## Maximum atomic orbital moment and maximum atomic spin moment for a set of point defects in crystals that contain oxygen

Calculations with PBEsol+SOC in VASP 6.6.1 supply the maximum atomic orbital moment and maximum atomic spin moment of 9 point defects in crystals that contain oxygen, and these values make up the table below. Before these calculations, the structures were relaxed with a different method, r2SCAN.

| crystal | crystal structure | defect | max. orbital moment of an atom (μB) | max. spin moment of an atom (μB) |
|---|---|---|---|---|
| CoPdO2 | R-3m | Co-on-Pd antisite, cell of 28 atoms | 0.238 | 1.60 |
| La2MgCoO6 | R-3 | Rh-doped, cell of 40 atoms | 0.123 | 0.69 |
| MgMoO4 | C2/m | Cu-doped, cell of 24 atoms | 0.104 | 0.62 |
| TiZnO3 | R-3 | Ag-doped, cell of 40 atoms | 0.078 | 0.40 |
| Li3AlGa2O6 | C2/m | Ni-doped, cell of 48 atoms | 0.068 | 0.90 |
| BiFeO3 | R3c | K-doped, cell of 40 atoms | 0.026 | 3.60 |
| Si2N2O | Cmc2_1 | V-doped, cell of 40 atoms | 0.017 | 0.92 |
| BiVO4 | I4_1/a | W-doped, cell of 24 atoms | 0.012 | 0.31 |
| MgO | rock salt | Se-doped, cell of 54 atoms | 0.003 | 0.81 |

Of the crystals in the table, the Co-on-Pd antisite in CoPdO2 has the largest maximum atomic orbital moment, at 0.238 μB, and Se-doped MgO the smallest, at 0.003 μB. No consistent connection between the maximum atomic spin moment and the maximum atomic orbital moment can be discerned in these data.